Listed here are the maximum atomic spin moment and change in volume per atom of 13 point defects in crystals that contain zirconium. All values were obtained from PBE calculations run in VASP 6.6.1.

```
crystal    crystal structure                      defect  max. spin moment of an atom (μB)  change in volume (%)
Zr2FeB2               P4/mbm                       25% C                              0.84                 -1.74
Zr2HfCrN4                R3m  Mo-doped, cell of 32 atoms                              2.29                  1.13
ZrOs               CsCl type                      25% Co                              1.19                 -1.24
ZrNi5                  F-43m   V-doped, cell of 24 atoms                              0.01                 -2.22
Zr2VN3                 P-3m1                      25% Ti                              0.00                 -4.32
BaZrO3      cubic perovskite   V-doped, cell of 40 atoms                              0.93                 -2.15
ZrHf3O8                P-4m2   V-doped, cell of 24 atoms                              0.98                 -2.61
ZrHfTi2O8               Imm2  Nb-doped, cell of 36 atoms                              0.23                  1.14
ZrTi3O8                 C222   N-doped, cell of 36 atoms                              0.49                  0.37
ZrO2                    C2/m                     12.5% Y                              0.41                  2.44
La2Zr2O7               Fd-3m   N-doped, cell of 44 atoms                              0.44                  0.28
ZrFe2PbO6                 R3  Ca-doped, cell of 40 atoms                              3.74                 -1.07
Zr2SiSnO8              I-4m2  Ga-doped, cell of 48 atoms                              0.09                  1.37
```

No clear relation between maximum atomic spin moment and change in volume per atom is seen in this table. The largest change in volume per atom in the table is found for ZrO2 with 12.5% Y (2.44 %), and the smallest change in volume per atom for Zr2VN3 with 25% Ti (-4.32 %).